**Crystals of space group Cmcm that contain fluorine: maximum atomic spin moment and formation energy**

Here you will find calculated values of the maximum atomic spin moment and formation energy for 11 crystals of space group Cmcm that contain fluorine. The calculations were done with PBE+U in VASP 6.6.1. The mean atomic mass depends only on the formula and is listed for reference, not as a calculated result.

```
crystal   max. spin moment of an atom (μB)  mean atomic mass (u)  formation energy (eV/atom)
Na2CrOF4                               2.4                 23.75                      -2.756
NaVFeF7                                4.4                 26.28                      -2.914
Cr2FeF9                                4.4                 27.57                      -2.920
KFeF4                                  4.4                 28.49                      -2.874
RbTiMnF7                               4.7                 32.13                      -3.403
VMoO3F2                                2.6                 33.27                      -2.463
RbZrFeF7                               3.8                 36.55                      -3.500
Rb2VOF4                                1.1                 39.23                      -3.001
RbHfFeF7                               3.8                 45.28                      -3.540
RbMnPbF7                               4.6                 48.06                      -2.698
HfMnTlF7                               4.7                 57.08                      -3.440
```

Among the crystals, 3 contain oxygen. Their mean maximum atomic spin moment is 2.0 μB, compared with 4.3 μB for the others. Comparing the maximum atomic spin moment with the mean atomic mass across the table, no clear pattern appears.